## Lattice parameter c, band gap and density in a set of crystals of space group Cmm2 that contain germanium

We calculated the lattice parameter c, band gap and density of 9 crystals of space group Cmm2 that contain germanium with PBEsol, using VASP 6.6.1. The results are summarized in the table.

| crystal | c (Å) | band gap (eV) | density (g/cm³) |
|---|---|---|---|
| HfCo5NiGe6 | 7.70 | 0.0 | 9.687 |
| W2SiGeO8 | 6.13 | 0.0 | 8.404 |
| SiGeSn2Se8 | 7.71 | 0.0 | 5.424 |
| ZrCo5IrGe6 | 7.73 | 0.0 | 9.754 |
| WGe2PbO8 | 6.37 | 0.0 | 7.996 |
| HfSi2GeO8 | 5.79 | 2.6 | 6.443 |
| Hf2GeSnO8 | 6.27 | 2.5 | 8.085 |
| ZrWGe2O8 | 6.23 | 0.0 | 7.000 |
| Zr2SiGeO8 | 6.10 | 2.5 | 5.365 |

The largest lattice parameter c in the table belongs to ZrCo5IrGe6, at 7.73 Å, and the smallest to HfSi2GeO8, at 5.79 Å. Crystals with a larger lattice parameter c tend to have a smaller band gap. One exception is Hf2GeSnO8. Its lattice parameter c of 6.27 Å is larger than the 6.13 Å of W2SiGeO8, but its band gap, 2.5 eV, is larger than that of W2SiGeO8, 0.0 eV. Compare Hf2GeSnO8 (lattice parameter c 6.27 Å, band gap 2.5 eV) with ZrWGe2O8 (lattice parameter c 6.23 Å, band gap 0.0 eV): the first property is nearly equal, the second is not. As is common for PBEsol, the calculated band gaps are likely smaller than measured ones.